## Point defects in crystals that contain sodium compared by change in volume per atom and gap between filled and empty levels

We report here the change in volume per atom and gap between filled and empty levels of 10 point defects in crystals that contain sodium. Each value comes from an r2SCAN calculation run in GPAW 26.7.0.

| crystal | crystal structure | defect | change in volume (%) | gap between filled and empty levels (eV) |
|---|---|---|---|---|
| Na2MoO4 | spinel | W-doped, cell of 28 atoms | 0.25 | 4.9 |
| NaAuTe | P6_3/mmc | Pb-doped, cell of 24 atoms | 3.05 | 0.0 |
| NaLiY2S4 | C2/m | 25% Hf | -3.87 | 0.0 |
| Na5H7Se4O18 | P-1 | S-doped, cell of 34 atoms | 6.04 | 3.4 |
| NaCrS2 | R-3m | 12.5% P | 0.71 | 0.1 |
| NaSnN | P6_3mc | 12.5% Sb | 0.45 | 0.0 |
| NaNO2 | Imm2 | 25% C | 0.99 | 1.5 |
| Na2PdC2 | P-3m1 | P-doped, cell of 30 atoms | 3.90 | 0.0 |
| Na3P | P6_3/mmc | Ge-doped, cell of 24 atoms | 2.98 | 0.0 |
| Na3CaYSe4 | P-43m | Lu-doped, cell of 36 atoms | -0.63 | 3.0 |

Among the entries, 3 contain oxygen. Their mean gap between filled and empty levels is 3.3 eV, compared with 0.4 eV for the rest. Comparing the change in volume per atom with the gap between filled and empty levels across the table reveals no consistent pattern.